Crystals of four elements compared by shear modulus, refractive index and minimum direct gap

Below are 9 crystals of four elements with their shear modulus, refractive index and minimum direct gap, as calculated using the unnamed plane-wave code with PBEsol.

```
crystal,structure,shear modulus (GPa),long-wavelength refractive index,minimum direct gap (eV)
LuYAl2O6,Imm2,102,2.1,4.490
CaLa2SiO6,R-3,56,2.2,4.278
Y2TaNbO8,C2,73,2.2,3.892
BaSrZr2O6,Pmm2,81,2.2,3.486
BaZr2PbO6,Fm-3m,90,2.4,3.051
MgSnPbBr6,P312,11,2.3,1.905
Sc4AlGaN6,C2/m,143,3.1,1.472
Zn3CdSeS3,R3m,27,2.6,1.432
ZrTiCo2As2,P-4m2,93,4.3,1.388
```

Shear modulus and refractive index do not appear to be related in any clear way here.